### Crystals of space group I4mm: minimum optical phonon frequency, elastic constant C13, elastic constant C11 and elastic constant C44

For 13 crystals of space group I4mm, the table gives the minimum optical phonon frequency, elastic constant C13, elastic constant C11 and elastic constant C44 as calculated with MACE-MPA-0 in MACE.

| crystal | min. optical phonon at Γ (cm⁻¹) | C13 (GPa) | C11 (GPa) | C44 (GPa) |
|---|---|---|---|---|
| TiAlAg | 123.9 | 97.5 | 186 | 86 |
| Ti3W4 | 12.5 | 108.5 | 260 | 20 |
| VCoRuSi6 | 125.8 | 129.3 | 173 | 103 |
| CoNiPd | 127.8 | 152.0 | 314 | 119 |
| TaNbW3 | 92.6 | 208.5 | 506 | 86 |
| BaGaNi2Si | 44.5 | 40.0 | 101 | 16 |
| Ta3W4 | 22.4 | 159.2 | 323 | 25 |
| BaFe2SbP | 98.6 | 84.0 | 145 | 56 |
| NiCuSn | 131.4 | 93.8 | 127 | 48 |
| BaSrOsO4 | 92.5 | 83.2 | 150 | 38 |
| BaPdSiGe2 | 92.9 | 44.2 | 107 | 37 |
| Sr3VMoO7 | 64.7 | 93.8 | 212 | 56 |
| LaSmCuO4 | 112.4 | 69.7 | 236 | 36 |

The data show a broad trend in which the elastic constant C44 is higher where the minimum optical phonon frequency is higher. LaSmCuO4 departs from this trend: its minimum optical phonon frequency is higher than that of Sr3VMoO7 (112.4 cm⁻¹ against 64.7 cm⁻¹), yet its elastic constant C44 is lower (36 GPa against 56 GPa). Crystals that contain tungsten, 3 in number, reach a mean minimum optical phonon frequency of 42.5 cm⁻¹, while the others reach 101.5 cm⁻¹. Close agreement in minimum optical phonon frequency, 92.6 cm⁻¹ for TaNbW3 and 92.9 cm⁻¹ for BaPdSiGe2, comes with a clear difference in elastic constant C44, 86 GPa and 37 GPa. NiCuSn has the highest minimum optical phonon frequency in the table (131.4 cm⁻¹), and Ti3W4 has the lowest minimum optical phonon frequency (12.5 cm⁻¹).